We calculated the distance to the site's neighbours and density of states near the Fermi level of 8 palladium-doped crystals with PBEsol, running the calculations in GPAW 26.7.0. The table gathers the results.

```
crystal      crystal structure                      defect  mean distance to neighbours (Å)  DOS within 0.4 eV of the Fermi level (states/eV per atom)
Ti2Al2RhRu3             P4/mmm  Pd-doped, cell of 32 atoms                            2.845                                                      0.456
Li2GaRh                  F-43m  Pd-doped, cell of 32 atoms                            2.607                                                      0.344
ZrAu2                   I4/mmm  Pd-doped, cell of 27 atoms                            2.874                                                      0.478
Al3Ag                     Cmmm  Pd-doped, cell of 32 atoms                            2.801                                                      0.367
Al2Cu                   I4/mcm  Pd-doped, cell of 24 atoms                            2.573                                                      0.358
Zr2Rh                   I4/mcm  Pd-doped, cell of 24 atoms                            2.797                                                      1.241
LiGaAg2                Heusler  Pd-doped, cell of 32 atoms                            2.649                                                      0.272
CoSi2                 fluorite  Pd-doped, cell of 24 atoms                            2.445                                                      0.305
```

Start by finding the ends of the range. Pd-doped Zr2Rh has the highest density of states near the Fermi level in the table, 1.241 states/eV per atom, and Pd-doped LiGaAg2 has the lowest density of states near the Fermi level, 0.272 states/eV per atom. In this table, distance to the site's neighbours and density of states near the Fermi level tend to move in the same direction, with a larger distance to the site's neighbours in most cases pairing with a higher density of states near the Fermi level. Pd-doped Ti2Al2RhRu3 and Pd-doped Zr2Rh run against this tendency. Pd-doped Ti2Al2RhRu3 has the larger distance to the site's neighbours of the two (2.845 Å and 2.797 Å), while its density of states near the Fermi level is lower (0.456 states/eV per atom and 1.241 states/eV per atom). Even with nearly equal distance to the site's neighbours, at 2.801 Å for Pd-doped Al3Ag and 2.797 Å for Pd-doped Zr2Rh, the two crystals differ clearly in density of states near the Fermi level, which is 0.367 states/eV per atom and 1.241 states/eV per atom.